Below are formation energy, elastic constant C11 and shear modulus of 8 crystals that contain tin. All values were calculated with PBE+D3 in CP2K 2026.2.

```
crystal    structure  formation energy (eV/atom)  C11 (GPa)  shear modulus (GPa)
SiSnC2        P6_3mc                       0.466     330.73                  123
SiSnC2           R3m                       0.683     287.64                   95
SnS2           Fd-3m                      -0.420      65.92                   27
Sn4SeS7         P3m1                      -0.421     118.26                   21
Sn2TeSeS2       P3m1                      -0.276      79.31                   14
ZnSnBr6           R3                      -0.926      42.97                   10
SnPbBr6           R3                      -0.958      22.24                    6
SnPbCl6           R3                      -1.104      21.44                    5
```

Of all crystals here, SiSnC2 (P6_3mc) has the highest shear modulus and SnPbCl6 the lowest. Crystals with a higher shear modulus mostly have a higher elastic constant C11 as well. Compare SnS2 and Sn4SeS7: the shear modulus is higher for SnS2 (27 GPa, against 21 GPa), but the elastic constant C11 is lower (65.92 GPa, against 118.26 GPa).